Each of the 13 point defects in crystals that contain tantalum in this table has its distance to the site's neighbours and change in volume per atom given, calculated with PBEsol in VASP.

```
crystal     crystal structure                                                              defect  mean distance to neighbours (Å)  change in volume (%)
TaVP2                      C2                                                            16.7% Fe                             2.41                  -0.4
Ti2Ta2NbC5                R3m                                                             6.67% N                             2.26                  -0.2
TaC                    I4/mmm  N-doped, −1.6% biaxial strain in the (001) plane, cell of 32 atoms                             2.27                  -0.1
Ta5Si3                 I4/mcm                                          As-doped, cell of 32 atoms                             2.61                   0.3
TaRe2                  I4/mmm                                          Nb-doped, cell of 27 atoms                             2.75                   0.6
ZrTaC2                   R-3m                                          Hf-doped, cell of 28 atoms                             2.27                   0.8
TaAl3                  I4/mmm                                                            11.1% Zr                             2.84                   1.1
MgTa2O6              P4_2/mnm                                                            12.5% Zr                             2.08                   1.3
Ta2O5                    Pmmn                                                            12.5% Hf                             2.06                   1.3
TiTa2Nb3N6               P3m1                                                            4.17% Cl                             2.32                   1.7
Ba2TaAlO6              P4/mmm                                          Sn-doped, cell of 40 atoms                             2.08                   1.8
TiTaAl4                  Amm2                                          Pb-doped, cell of 36 atoms                             2.89                   1.8
YTaO4                    P2/c                                                             6.25% P                             2.38                   5.1
```

In this table the change in volume per atom and the distance to the site's neighbours show no clear relation. The change in volume per atom ranges from -0.4 % for TaVP2 with 16.7% Fe up to 5.1 % for YTaO4 with 6.25% P.